**Density of states near the Fermi level and density across crystals of space group R3m that contain bismuth**

Below are 10 crystals of space group R3m that contain bismuth with their density of states near the Fermi level and density, calculated with PBE using the unnamed plane-wave code.

| crystal | DOS within 0.2 eV of the Fermi level (states/eV per atom) | density (g/cm³) |
|---|---|---|
| ZnRuBiP | 0.5 | 8.4 |
| GaInBi2 | 0.1 | 6.8 |
| MgRuBiP | 0.6 | 6.9 |
| HgRuBiP | 0.6 | 10.1 |
| ZnSiBi2 | 0.3 | 6.6 |
| Li4CuAgBi2 | 0.1 | 6.8 |
| RuBiO3 | 0.5 | 8.8 |
| VBiO3 | 0.6 | 7.9 |
| Ga4InBi5 | 0.1 | 6.8 |
| GaInBiP | 0.1 | 5.9 |

Of all entries, HgRuBiP has the highest density (10.1 g/cm³) and GaInBiP the lowest density (5.9 g/cm³). As a rule, a higher density comes with a higher density of states near the Fermi level here, with some exceptions. The tendency does not hold for RuBiO3 and MgRuBiP. With 8.8 g/cm³, RuBiO3 has a higher density than MgRuBiP (6.9 g/cm³), while its density of states near the Fermi level, 0.5 states/eV per atom, is lower than that of MgRuBiP (0.6 states/eV per atom). Likewise, GaInBi2 has a higher density than ZnSiBi2, at 6.8 g/cm³ against 6.6 g/cm³, and still a lower density of states near the Fermi level, at 0.1 states/eV per atom against 0.3 states/eV per atom. The mean density is 8.6 g/cm³ among the 4 crystals that contain ruthenium and 6.8 g/cm³ among the others.